In this exercise we work with 9 crystals of three elements, whose effective hole mass and minimum direct gap were computed at the LDA level in CP2K 2026.2. The crystal structures used here had previously been relaxed with r2SCAN. Only the mean atomic mass was obtained without calculation, simply from the formula.

```
crystal   structure  hole mass (mₑ)  minimum direct gap (eV)  mean atomic mass (u)
Si4Ge5Sn         Cm             0.1                      0.6                  59.4
Si5Ge6Sn         Pm             0.1                      0.3                  57.9
GeSn3O8        Pmmm             1.6                      0.6                  46.4
ScInO3          R-3             1.8                      3.3                  41.6
Al5InP6        C222             0.3                      1.6                  36.3
Mg2ZnO3       P-6m2             1.6                      2.3                  27.0
ScAlN2           Cm             0.3                      0.5                  25.0
ScAlO3          R3c             1.1                      4.7                  24.0
MgB2H8       P4_2nm             1.9                      5.3                   4.9
```

Next, set effective hole mass against minimum direct gap. On the whole, the crystals with a larger effective hole mass are those with a larger minimum direct gap. GeSn3O8 runs against this trend. Its effective hole mass is larger than that of Al5InP6 (1.6 mₑ against 0.3 mₑ), yet its minimum direct gap is smaller (0.6 eV against 1.6 eV). Averaged over the 4 crystals that contain oxygen, the effective hole mass comes to 1.5 mₑ, compared with 0.5 mₑ for the rest.